## Computed values of mean nearest-neighbour distance and formation energy, crystals that contain niobium

This table holds the calculated mean nearest-neighbour distance and formation energy of 17 crystals that contain niobium. The calculations were done in VASP 6.6.1 at the r2SCAN level.

```
crystal     structure  mean nearest-neighbour distance (Å)  formation energy (eV/atom)
NbRh6Mo         P-6m2                               2.6967                      -0.422
TiNb2Al9         C2/m                               2.6961                      -0.468
Ti3TaNbRu5         Pm                               2.6725                      -0.636
TiNbSi4        P2_1/m                               2.4986                      -0.468
HfNbAlC          P3m1                               2.3886                      -0.725
Hf3Nb3B4         Amm2                               2.2517                      -0.616
HfTaNb2N4        P3m1                               2.2303                      -1.417
Ba2ZrNbO6      P4/mmm                               2.2269                      -3.389
TaNbN2          P-3m1                               2.2249                      -1.130
TaNbN2             Pc                               2.2138                      -1.333
Ta3NbN4          Imm2                               2.2049                      -1.360
NbSnPb2O6        P4mm                               2.0882                      -1.902
Ta2NbSi2C5       Imm2                               2.0803                      -0.087
TaNbW2S2O6         Cm                               2.0541                      -1.886
ScNbN2O          Cmmm                               1.9504                      -2.056
Li3NbO4         I-42m                               1.8995                      -2.646
NbSiGeO6           P2                               1.6871                      -2.338
```

Ta2NbSi2C5 has the highest formation energy of all entries (-0.087 eV/atom), while Ba2ZrNbO6 has the lowest (-3.389 eV/atom). Crystals with a higher formation energy mostly have a larger mean nearest-neighbour distance as well. This does not hold for Ta2NbSi2C5 and HfNbAlC. The formation energy of Ta2NbSi2C5 is higher (-0.087 eV/atom against -0.725 eV/atom), but its mean nearest-neighbour distance of 2.0803 Å is smaller than the 2.3886 Å of HfNbAlC. Averaged over the 6 crystals that contain oxygen, the formation energy is -2.369 eV/atom. For the remaining crystals the mean is -0.787 eV/atom.

Not all of these crystals may be possible to make, and calculations of this kind can't tell us which. Some exist only on paper.